In this exercise we work with 14 crystals that contain nitrogen, whose elastic constant C33, minimum optical phonon frequency, density and volume per atom were computed at the PET-OMat-S level in UPET.

```
crystal     structure  C33 (GPa)  min. optical phonon at Γ (cm⁻¹)  density (g/cm³)  volume per atom (Å³)
ScAl4BN6         P3m1      384.6                               72              3.3                10.544
TiTaNb2N4      P4/mmm      587.2                             -194              9.1                10.682
Ti4V2CN         P-3m1      271.8                               45              5.0                13.146
TiMoCN         P4/mmm      616.9                               76              7.0                10.076
YSc7N8         P4/mmm      366.6                               96              4.5                11.975
Ga3InAsN3        P3m1      218.0                               59              5.9                15.431
Th2BiN2        I4/mmm       80.1                               54              9.8                23.653
KAg2BN2        I4/mmm      114.1                              -34              5.2                15.504
Sc5Al2InN8      I-4m2      190.2                              109              3.8                13.741
HfVCN             R3m      438.1                              137             10.1                10.550
YSc2Ga2N5         R3m      363.9                               62              5.6                11.448
CsLiSnN2        P-4m2       79.3                               50              4.8                19.816
Ti2BrN          P-6m2      272.8                              174              5.7                13.698
Al3PN2          I-4m2      184.5                              197              2.9                13.418
```

The elastic constant C33 ranges from 79.3 GPa for CsLiSnN2 up to 616.9 GPa for TiMoCN. Next, set volume per atom against elastic constant C33. On the whole, the crystals with a larger volume per atom are those with a lower elastic constant C33. Against the tendency, TiTaNb2N4 combines a larger volume per atom than ScAl4BN6 (10.682 Å³ against 10.544 Å³) with an elastic constant C33 that is higher (587.2 GPa against 384.6 GPa). As usual, imaginary phonon frequencies appear in the table with a negative sign. Where one occurs, the structure is not stable in this form.